The table below gives the density of states near the Fermi level and work function for 8 films that contain bismuth, all of them calculated with PBEsol in SIESTA 5.4.2. I took the crystal structures from earlier relaxations performed with PBE.

\begin{tabular}{lrrrr}
\hline
crystal & crystal structure & film & DOS within 0.2 eV of the Fermi level (states/eV per atom) & work function (eV) \\
\hline
Li5Bi(10-10) & R32 & 7.6 Å & 0.326 & 2.491 \\
BaPd2BiSb(010) & Pmm2 & 12.2 Å & 0.556 & 3.506 \\
Fe2CuAuBi2(001) & P-4m2 & 7.6 Å & 1.084 & 3.761 \\
AlCo2Bi(001) & P2\_1 & 5.0 Å & 1.974 & 3.921 \\
SnBi2(11-20) & – & 14 Å, Sn at the surface & 0.482 & 3.992 \\
In2Ni3Bi2(110) & C2/m & 7.9 Å & 0.607 & 4.025 \\
GaBi(100) & P4/nmm & 7.0 Å & 0.544 & 4.143 \\
PtBiTe(001) & P2\_13 & 10.2 Å & 0.482 & 4.293 \\
\hline
\end{tabular}

The work function ranges from 2.491 eV for Li5Bi(10-10) to 4.293 eV for PtBiTe(001). The work functions and densities of states near the Fermi level in the table do not vary together in any evident manner.